The table lists electron affinity, band gap and ionisation energy for 6 films with (110) faces. All values were calculated with HSE06 in VASP. Before these calculations, each structure was relaxed with PBEsol.

| crystal | crystal structure | film | electron affinity (eV) | band gap (eV) | ionisation energy (eV) |
|---|---|---|---|---|---|
| BiVO4(110) | I4_1/amd | 5.2 Å | 4.1 | 4.8 | 8.801 |
| RbBr(110) | CsCl type | 14.4 Å | 1.2 | 4.6 | 5.854 |
| AgCl(110) | rock salt | 3.8 Å | 3.8 | 3.2 | 7.013 |
| AlAgS2(110) | I-42d | 8.0 Å | 3.6 | 3.2 | 6.761 |
| CaTe(110) | rock salt | 11.1 Å | 2.5 | 2.1 | 4.628 |
| InAs(110) | zinc blende | 6.5 Å | 4.3 | 1.0 | 5.267 |

The band gap of BiVO4(110) is the largest here, at 4.8 eV. That of InAs(110) is the smallest, at 1.0 eV. Crystals with a higher ionisation energy tend to have a larger band gap. AgCl(110) breaks the tendency. With 7.013 eV, its ionisation energy is higher than the 5.854 eV of RbBr(110). Its band gap of 3.2 eV is smaller than the 4.6 eV of RbBr(110).